# A comparison of density of states near the Fermi level, change in volume per atom and maximum atomic spin moment across point defects in crystals that contain cobalt

Calculations with PBE, performed in VASP, provide the density of states near the Fermi level, change in volume per atom and maximum atomic spin moment of the 11 point defects in crystals that contain cobalt gathered in the following table.

```
crystal      crystal structure                                           defect  DOS within 0.4 eV of the Fermi level (states/eV per atom)  change in volume (%)  max. spin moment of an atom (μB)
CoMoGe                   P-62m                       Si-doped, cell of 27 atoms                                                      1.004                  -0.7                               0.8
TiNbCo4                  F-43m                        W-doped, cell of 24 atoms                                                      1.544                  -0.7                               0.4
Fe3Co2Ni                P4/mmm  8.33% Cu, −3% biaxial strain in the (001) plane                                                      0.954                  -0.6                               2.8
Co2B                    I4/mcm                                          12.5% C                                                      1.035                  -0.2                               1.1
Fe3CoNiPd                 Amm2                                           25% Pt                                                      0.938                   0.1                               2.8
CoNiCu                    P3m1                                         11.1% Fe                                                      1.054                   0.4                               2.7
Co2Ni9Pt                P4/mmm                                         5.56% Cu                                                      1.450                   0.4                               1.8
MnFe2Co2Ni7               Pmmm                                         7.14% Cu                                                      0.859                   0.6                               3.3
TaNbCo4                  P-3m1                                         16.7% Zr                                                      1.464                   0.8                               0.9
Co                         fcc                                          3.7% Ru                                                      1.212                   1.7                               1.7
Co3S4                    Fd-3m                                         16.7% Mn                                                      0.661                   2.4                               2.8
```

A higher density of states near the Fermi level generally goes along with a smaller maximum atomic spin moment in this set. Among the departures from this tendency is Co2Ni9Pt with 5.56% Cu. Its density of states near the Fermi level of 1.450 states/eV per atom exceeds the 1.004 states/eV per atom of Si-doped CoMoGe, whereas its maximum atomic spin moment (1.8 μB) is larger than the 0.8 μB found for Si-doped CoMoGe.

Among these crystals, MnFe2Co2Ni7 with 7.14% Cu has the largest maximum atomic spin moment, at 3.3 μB, while W-doped TiNbCo4 has the smallest, at 0.4 μB. If we separate the 3 crystals that contain iron from the rest, their mean maximum atomic spin moment is 3.0 μB, against 1.5 μB for the others.